### A table of bulk modulus, Debye temperature and shear modulus for crystals of space group Pm

For 7 crystals of space group Pm we calculated the bulk modulus, Debye temperature and shear modulus with PET-OMAD-S+D3(BJ), using UPET, and the results are collected in the table below.

\begin{tabular}{lrrr}
\hline
crystal & bulk modulus (GPa) & elastic Debye temperature (K) & shear modulus (GPa) \\
\hline
HfSi7C8 & 205 & 786.19 & 125 \\
Y2Sc4GaInN8 & 196 & 650.96 & 116 \\
Si2Ge3SnN8 & 154 & 544.48 & 70 \\
Al3GaSb2As2 & 62 & 300.22 & 32 \\
Zr3HfPb4S12 & 41 & 249.24 & 29 \\
Mg3ZnCd4S8 & 64 & 246.44 & 17 \\
Cs4Pb4BrCl11 & 21 & 145.98 & 9 \\
\hline
\end{tabular}

On the whole, crystals with a higher bulk modulus also tend to have a higher Debye temperature, although the trend is not without exceptions. Mg3ZnCd4S8 and Al3GaSb2As2 run against this tendency. Although the bulk modulus of Mg3ZnCd4S8 is higher, 64 GPa as against 62 GPa, its Debye temperature (246.44 K) is lower than that of Al3GaSb2As2 (300.22 K).